### Films that contain oxygen: ionisation energy, surface energy and band gap

This section reports ionisation energy, surface energy and band gap of 14 films that contain oxygen, computed with PBEsol in VASP 6.6.1.

<table>
<tr><th>crystal</th><th>crystal structure</th><th>film</th><th>ionisation energy (eV)</th><th>surface energy (J/m²)</th><th>band gap (eV)</th></tr>
<tr><td>RbTcO4(001)</td><td>I4_1/a</td><td>9.8 Å</td><td>7.533</td><td>0.13</td><td>3.610</td></tr>
<tr><td>SrWO4(001)</td><td>I4_1/a</td><td>8.9 Å</td><td>7.253</td><td>0.47</td><td>4.433</td></tr>
<tr><td>CsInO2(11-20)</td><td>P6_3/mmc</td><td>8.5 Å</td><td>3.455</td><td>0.47</td><td>1.611</td></tr>
<tr><td>MgBeO2(11-20)</td><td>P3m1</td><td>13.5 Å</td><td>5.205</td><td>0.58</td><td>3.476</td></tr>
<tr><td>LaTaO4(001)</td><td>P2_1/c</td><td>3.8 Å</td><td>5.950</td><td>0.79</td><td>4.234</td></tr>
<tr><td>LaNbO4(010)</td><td>C2/c</td><td>5.7 Å</td><td>6.842</td><td>0.98</td><td>4.179</td></tr>
<tr><td>La2MgTiO6(11-20)</td><td>R-3</td><td>5.6 Å</td><td>5.830</td><td>1.03</td><td>3.432</td></tr>
<tr><td>Ba2LaTaO6(010)</td><td>C2/m</td><td>12.1 Å</td><td>4.955</td><td>1.09</td><td>2.495</td></tr>
<tr><td>Li2TaNbO6(11-20)</td><td>R-3</td><td>10.3 Å</td><td>7.035</td><td>1.11</td><td>3.127</td></tr>
<tr><td>SrHf2PbO6(100)</td><td>I-42m</td><td>8.6 Å</td><td>5.718</td><td>1.31</td><td>2.916</td></tr>
<tr><td>Ba2YTaO6(110)</td><td>Fm-3m</td><td>11.9 Å</td><td>5.240</td><td>1.38</td><td>2.471</td></tr>
<tr><td>SnSiO4(100)</td><td>Pmn2_1</td><td>7.4 Å</td><td>6.481</td><td>1.64</td><td>0.569</td></tr>
<tr><td>YCrO3(001)</td><td>Pnma</td><td>10.4 Å</td><td>3.861</td><td>1.66</td><td>0.431</td></tr>
<tr><td>Al2O3(0001)</td><td>R-3c</td><td>10.9 Å</td><td>6.571</td><td>1.81</td><td>4.848</td></tr>
</table>

Of the crystals listed, Al2O3(0001) has the largest band gap, at 4.848 eV, and YCrO3(001) the smallest, at 0.431 eV. Crystals with a larger band gap tend to have a higher ionisation energy as well, though not in every case. The tendency does not hold for MgBeO2(11-20) compared with SnSiO4(100). With a larger band gap (3.476 eV, against 0.569 eV for SnSiO4(100)), MgBeO2(11-20) has a lower ionisation energy, 5.205 eV against 6.481 eV.